The following table covers 12 crystals of three elements and gives their maximum zone-centre phonon frequency without LO shift, mean nearest-neighbour distance and minimum optical phonon frequency as calculated with PBEsol in the unnamed code.

| crystal | structure | max. phonon at Γ, no LO shift (cm⁻¹) | mean nearest-neighbour distance (Å) | min. optical phonon at Γ (cm⁻¹) |
|---|---|---|---|---|
| Cu2PtW | P4/mmm | 204.53 | 2.6572 | 64 |
| Al2PtRh | P4/mmm | 389.22 | 2.6057 | 104 |
| Ba2SrF6 | P-3m1 | 319.09 | 2.5598 | 60 |
| Hg6SeS5 | P-4m2 | 265.65 | 2.5551 | 18 |
| AlIn3As4 | Cm | 330.09 | 2.5448 | 40 |
| TiAlCu | half-Heusler | 314.67 | 2.4889 | 267 |
| HfNb2C | P6_3/mmc | 632.38 | 2.4105 | −59 |
| Ga2InP3 | Imm2 | 374.17 | 2.3818 | 76 |
| Nb2AlN | P6_3/mmc | 624.32 | 2.3382 | 86 |
| YAlN2 | P-6m2 | 647.36 | 2.1513 | −352 |
| ZnSnO3 | R3c | 668.58 | 2.0044 | 109 |
| Ca2GeO4 | P6_3mc | 936.32 | 1.8524 | −183 |

The maximum zone-centre phonon frequency without LO shift and the mean nearest-neighbour distance mostly move in opposite directions across the table. Compare Al2PtRh and TiAlCu. The maximum zone-centre phonon frequency without LO shift of Al2PtRh is higher, 389.22 cm⁻¹ against 314.67 cm⁻¹, yet its mean nearest-neighbour distance of 2.6057 Å is larger than the 2.4889 Å of TiAlCu. Cu2PtW has the largest mean nearest-neighbour distance in the table, at 2.6572 Å, and Ca2GeO4 the smallest, at 1.8524 Å.

The table lists imaginary phonon frequencies as negative values. Any such value shows that the structure is unstable in the form given here.